### Calculated density of states near the Fermi level, substitution energy, change in volume per atom and distance to the site's neighbours of point defects in crystals that contain iridium

For 11 point defects in crystals that contain iridium, the table gives density of states near the Fermi level, substitution energy, change in volume per atom and distance to the site's neighbours as calculated with r2SCAN in the unnamed plane-wave code.

\begin{tabular}{lrrrrrr}
\hline
crystal & crystal structure & defect & DOS within 0.4 eV of the Fermi level (states/eV per atom) & substitution energy (eV) & change in volume (\%) & mean distance to neighbours (Å) \\
\hline
LaIrSi3 & I4mm & Ag-doped, cell of 25 atoms & 0.31 & 2.9 & 1.34 & 2.5431 \\
Ir3W & P6\_3/mmc & Ag-doped, cell of 24 atoms & 0.57 & 2.3 & 0.70 & 2.7695 \\
CoPdIr2Si8 & Cmmm & Cu-doped, cell of 24 atoms & 0.21 & 2.1 & -0.89 & 2.4359 \\
ThGaIr & P-62m & Cu-doped, cell of 27 atoms & 0.57 & 1.6 & -0.03 & 2.9489 \\
YIr2Si2 & I4/mmm & Ge-doped, cell of 25 atoms & 0.29 & 0.8 & 0.68 & 2.4672 \\
VIr3 & Cu3Au type & Pt-doped, cell of 32 atoms & 0.60 & 0.1 & 0.21 & 2.7129 \\
Ti2Al2NiCu2Ir & P-4m2 & Zn-doped, cell of 32 atoms & 0.52 & 0.1 & 0.48 & 2.6000 \\
Ga3In5Ir4 & P-43m & Sn-doped, cell of 24 atoms & 0.44 & 0.1 & 1.35 & 2.7043 \\
FeIr4 & I4/m & Al-doped, cell of 30 atoms & 0.75 & -1.2 & 0.26 & 2.7069 \\
Ba2IrO4 & I4/mmm & F-doped, cell of 35 atoms & 0.41 & -1.6 & 0.85 & 2.2690 \\
Ir & fcc & Ta-doped, cell of 27 atoms & 0.82 & -2.7 & 0.72 & 2.7034 \\
\hline
\end{tabular}

The highest density of states near the Fermi level in the table belongs to Ta-doped Ir, 0.82 states/eV per atom, the lowest to Cu-doped CoPdIr2Si8, 0.21 states/eV per atom. As a rule, where the density of states near the Fermi level is higher, the distance to the site's neighbours is larger too. Compare Ta-doped Ir with Ag-doped Ir3W: density of states near the Fermi level 0.82 states/eV per atom against 0.57 states/eV per atom, distance to the site's neighbours 2.7034 Å against 2.7695 Å. The density of states near the Fermi level of Ta-doped Ir is higher, and still its distance to the site's neighbours is smaller. The 3 crystals that contain silicon have a mean density of states near the Fermi level of 0.27 states/eV per atom, the others one of 0.58 states/eV per atom. Defect energies are for neutral defects, with atoms exchanged with the pure elements.